The following table gives calculated mean nearest-neighbour distance and density for 15 crystals that contain oxygen. The calculations used PET-MAD-S 1.6+D3(BJ) and were carried out in UPET. Note for newcomers: the mean atomic mass column comes from the chemical formula, not from the calculations.

| crystal | structure | mean atomic mass (u) | mean nearest-neighbour distance (Å) | density (g/cm³) |
|---|---|---|---|---|
| AgBiCl2O | Cmcm | 80.7 | 2.467 | 6.43 |
| Mg2SO | P4/mmm | 24.2 | 2.364 | 2.94 |
| SnPb3O4 | Pm | 100.5 | 2.193 | 8.84 |
| RbKAu2O4 | Amm2 | 72.8 | 2.187 | 6.06 |
| ZrTeO4 | Cmmm | 47.1 | 2.117 | 5.83 |
| BaTiO3 | P4mm | 46.6 | 2.087 | 6.07 |
| ZrHfO4 | P2_1/m | 55.6 | 2.060 | 7.96 |
| SnO2 | rutile | 50.2 | 2.053 | 6.95 |
| GeTeO4 | Cmmm | 44.0 | 1.949 | 6.18 |
| ScAlO3 | R3 | 24.0 | 1.927 | 4.01 |
| CaNbVO6 | Cm | 31.1 | 1.847 | 4.04 |
| AlGaO3 | R3m | 28.9 | 1.845 | 4.77 |
| TiSiO4 | P321 | 23.3 | 1.692 | 2.15 |
| SnCO4 | Cc | 32.5 | 1.481 | 4.57 |
| MgCdH4O4 | C2/m | 20.5 | 1.205 | 3.85 |

The table shows a positive tendency between mean atomic mass and mean nearest-neighbour distance. A higher mean atomic mass mostly comes with a larger mean nearest-neighbour distance. When SnO2 and Mg2SO are compared, the tendency is reversed: SnO2 has the higher mean atomic mass, 50.2 u against 24.2 u, yet its mean nearest-neighbour distance is smaller, 2.053 Å against 2.364 Å. The mean nearest-neighbour distance spans a range from 1.205 Å for MgCdH4O4 up to 2.467 Å for AgBiCl2O.